### Table of volume per atom, density, longitudinal speed of sound and bulk modulus for crystals that contain scandium

The volume per atom, density, longitudinal speed of sound and bulk modulus shown here for 16 crystals that contain scandium come from SevenNet-l3i5+D3(BJ) calculations run in SevenNet.

| crystal | volume per atom (Å³) | density (g/cm³) | longitudinal speed of sound (km/s) | bulk modulus (GPa) |
|---|---|---|---|---|
| ScAl2GaO6 (P-3m1) | 10.086 | 4.357 | 8.791 | 208.4 |
| LaScFeBiO6 (R3) | 12.890 | 7.017 | 4.665 | 72.6 |
| Sc2GaInO6 (R3) | 11.598 | 5.304 | 7.159 | 179.0 |
| Sc4InN5 (R-3m) | 11.513 | 5.260 | 8.288 | 198.9 |
| YScO3 (Pnma) | 12.319 | 4.903 | 7.378 | 165.1 |
| ScBe2N2Cl (P-6m2) | 10.118 | 3.458 | 8.983 | 174.7 |
| LuScO3 (R3m) | 13.062 | 6.812 | 5.969 | 161.6 |
| ScInO3 (R-3) | 12.377 | 5.575 | 6.758 | 165.8 |
| ScTa2AlO8 (P2) | 10.967 | 7.089 | 6.504 | 195.8 |
| ScGaIn2O6 (P-3m1) | 12.405 | 5.894 | 6.393 | 157.9 |
| Sc3SbO6 (R3) | 12.448 | 4.704 | 6.413 | 121.2 |
| Sc3Zn2AlO8 (R-3m) | 11.350 | 4.396 | 7.610 | 158.2 |
| MgSc2PbO6 (Imm2) | 12.251 | 5.658 | 6.222 | 137.6 |
| ScGaCu2O4 (P-3m1) | 11.886 | 5.340 | 6.374 | 154.8 |
| GdScO3 (Pnma) | 12.513 | 6.641 | 6.314 | 164.3 |
| ScIn3O6 (R3) | 12.704 | 6.345 | 6.224 | 162.6 |

There is a general tendency here: the volume per atom is mostly smaller where the longitudinal speed of sound is higher. Compare Sc3SbO6 with MgSc2PbO6. Although the longitudinal speed of sound of Sc3SbO6 is higher (6.413 km/s against 6.222 km/s), its volume per atom is larger, at 12.448 Å³ against 12.251 Å³. Among these, ScBe2N2Cl has the highest longitudinal speed of sound (8.983 km/s) and LaScFeBiO6 has the lowest longitudinal speed of sound (4.665 km/s).